Point defects in crystals that contain tin: distance to the site's neighbours and change in volume per atom

Below are the distance to the site's neighbours and change in volume per atom of 9 point defects in crystals that contain tin. The values come from PBE calculations done in GPAW, not from measurement.

```
crystal,crystal structure,defect,mean distance to neighbours (Å),change in volume (%)
MnSn2,I4/mcm,25% Mo,2.84,2.646
BaSnO3,cubic perovskite,12.5% K,3.00,-0.198
SnPbSeS,Pmm2,"Bi-doped, cell of 32 atoms",3.14,1.881
Si6GeSn2C7,P3m1,16.7% V,2.00,-1.391
Sn4Pb2Se3S3,Pm,25% Sb,2.94,-0.684
SnSiO4,I4_1/amd,16.7% Ta,2.14,1.179
Si4Ge7Sn,Cm,12.5% P,2.45,0.067
Si5SnC6,Cm,"P-doped, cell of 24 atoms",2.25,5.063
V3Sn,Pm-3n,25% Pb,2.82,0.972
```

We see no clear connection between the change in volume per atom and the distance to the site's neighbours among these crystals. The largest change in volume per atom belongs to P-doped Si5SnC6, at 5.063 %. The smallest belongs to Si6GeSn2C7 with 16.7% V, at -1.391 %.